This table holds calculated minimum direct gaps for 12 crystals of three elements. The method is TASK, and the program is GPAW. All crystal structures had first been relaxed with r2SCAN. The mean atomic mass is not a calculated result. It follows from the formula.

| crystal | minimum direct gap (eV) | mean atomic mass (u) |
|---|---|---|
| TlPbBr3 (R-3c) | 3.666 | 130.26 |
| YTlSe2 (R-3m) | 3.189 | 112.81 |
| InCuTe2 (I-42d) | 0.784 | 108.39 |
| MgHg3S4 (Pm) | 1.389 | 94.29 |
| Zn3TeS2 (I-4m2) | 2.593 | 64.64 |
| Al3InAs4 (I-42m) | 2.565 | 61.93 |
| NaMgSb (P4/nmm) | 2.475 | 56.35 |
| GeSnC2 (Cm) | 2.552 | 53.84 |
| K3TeF (Pm-3m) | 5.208 | 52.78 |
| GaB2As3 (P3m1) | 1.093 | 52.68 |
| Ca3PbF8 (Pm-3m) | 7.728 | 39.95 |
| SrTiO3 (I4/mcm) | 2.728 | 36.70 |

The minimum direct gap is largest for Ca3PbF8, at 7.728 eV, and smallest for InCuTe2, at 0.784 eV. The mean atomic mass does not follow the minimum direct gap in any clear way.